For 8 crystals of space group R-3m we calculated the minimum direct gaps with SCAN in GPAW 26.7.0, and the results are in the table below. The crystal structures had been relaxed with PBEsol before these calculations. Keep in mind that the mean atomic mass is worked out from the formula alone.

| crystal | minimum direct gap (eV) | mean atomic mass (u) |
|---|---|---|
| SiSn | 0.7 | 73.40 |
| AgBiSe2 | 0.9 | 118.70 |
| Ca2PBr | 2.1 | 47.76 |
| Ca2PI | 2.2 | 59.51 |
| SrLi4P2 | 2.3 | 25.33 |
| ScInN2 | 3.0 | 46.95 |
| ScGaN2 | 3.4 | 35.67 |
| BaCaF4 | 7.3 | 42.23 |

BaCaF4 comes out with the largest minimum direct gap, at 7.3 eV, while SiSn has the smallest minimum direct gap, at 0.7 eV. There is a rough trend that the minimum direct gap is smaller where the mean atomic mass is higher.

BaCaF4 and SrLi4P2 do not follow this. The mean atomic mass of BaCaF4 is higher (42.23 u versus 25.33 u), but its minimum direct gap of 7.3 eV is larger than the 2.3 eV of SrLi4P2. The 3 crystals that contain calcium have a mean minimum direct gap of 3.9 eV, the others one of 2.1 eV.